We calculated the density, formation energy and volume per atom of 10 crystals that contain gold with PBE, using GPAW 26.7.0, and list them in the following table.

```
crystal               density (g/cm³)  formation energy (eV/atom)  volume per atom (Å³)
CuAu3Pd (P3m1)                   13.4                      0.1653                18.912
Au4SbAs (P4mm)                   13.1                      0.0998                20.745
Ga2Cu9Au (P3m1)                   9.3                      0.0317                13.495
AuBi4 (Ccce)                     11.2                      0.0209                30.650
BeAu4S6 (R-3m)                    6.3                     -0.0486                23.753
Al5AuW2 (P4/mmm)                  9.2                     -0.0565                15.723
AuSn4 (Ccce)                      8.5                     -0.0738                26.145
GaAuSeS (I2_12_12_1)              6.6                     -0.3463                23.813
LaAl3Au (I4mm)                    6.5                     -0.6691                21.142
CsAuI3 (I4/mmm)                   5.3                     -0.8551                44.838
```

Of all entries, CuAu3Pd has the highest density, at 13.4 g/cm³, and CsAuI3 the lowest density, at 5.3 g/cm³. Across the table, a higher formation energy and a higher density generally occur together. Exceptions exist. One is BeAu4S6, whose formation energy of -0.0486 eV/atom is higher than the -0.0738 eV/atom of AuSn4, while its density of 6.3 g/cm³ is lower than the 8.5 g/cm³ of AuSn4.